Using GPAW and PBEsol, we determined the density of states near the Fermi level, surface energy and mean nearest-neighbour distance of 11 films with (100) faces. The table summarizes these results.

```
crystal        crystal structure    film  DOS within 0.2 eV of the Fermi level (states/eV per atom)  surface energy (J/m²)  mean nearest-neighbour distance (Å)
Al3Sn(100)                I4/mmm   4.3 Å                                                      0.431                  0.726                               2.8775
Li2Au5(100)                 C2/m  14.0 Å                                                      0.275                  0.900                               2.7220
CoPdSiGe(100)               P2_1   9.4 Å                                                      0.488                  1.038                               2.3780
LaAl2Pd2(100)             P4/nmm   6.6 Å                                                      0.704                  1.321                               2.5934
Si2GeC(100)               Pmn2_1   5.1 Å                                                      0.445                  1.393                               2.0022
PdPtSiGe(100)             Pmn2_1   5.4 Å                                                      0.484                  1.509                               2.4092
TiNbSi4(100)                Amm2   7.0 Å                                                      0.502                  2.048                               2.4698
WSiGe(100)                  C2/m   4.0 Å                                                      0.985                  2.056                               2.5405
YNi2B2C(100)              I4/mmm   5.3 Å                                                      0.507                  2.454                               1.8206
ZrCo2Si2(100)             I4/mmm   9.3 Å                                                      0.920                  2.892                               2.3347
NbW(100)                    Cmmm   6.4 Å                                                      1.817                  3.775                               2.6425
```

A higher density of states near the Fermi level was, as a rule, accompanied by a higher surface energy. The tendency did not hold for CoPdSiGe(100) compared with Si2GeC(100): with a higher density of states near the Fermi level (0.488 states/eV per atom against 0.445 states/eV per atom), CoPdSiGe(100) had a lower surface energy, 1.038 J/m² against 1.393 J/m². The extremes of the density of states near the Fermi level were 1.817 states/eV per atom for NbW(100) and 0.275 states/eV per atom for Li2Au5(100).